The table below lists the bulk modulus and effective hole mass of 10 crystals that contain arsenic, all calculated with LAK in VASP.

| crystal | bulk modulus (GPa) | hole mass (mₑ) |
|---|---|---|
| Al4Sb3As (P-43m) | 56.47 | 0.21 |
| Al3Sb2As (P3m1) | 57.14 | 0.22 |
| AlInAs2 (P-4m2) | 62.63 | 0.19 |
| Al4SbAs3 (P-43m) | 66.26 | 0.25 |
| GaAs (zinc blende) | 66.97 | 0.13 |
| AlAs (wurtzite) | 72.94 | 0.33 |
| Al2InAsP2 (P3m1) | 76.15 | 0.30 |
| Al3As2P (I-4m2) | 77.66 | 0.32 |
| Al4As3P (P-43m) | 77.85 | 0.31 |
| Al4AsP3 (P-43m) | 85.96 | 0.36 |

As a general tendency, where the bulk modulus is higher, the effective hole mass is larger too. This does not hold for every pair. Although the bulk modulus of GaAs (66.97 GPa) is higher than that of Al3Sb2As (57.14 GPa), the effective hole mass of GaAs is smaller: 0.13 mₑ against 0.22 mₑ. At one end of the range of bulk moduli stands Al4AsP3, with 85.96 GPa. At the other end is Al4Sb3As, with 56.47 GPa.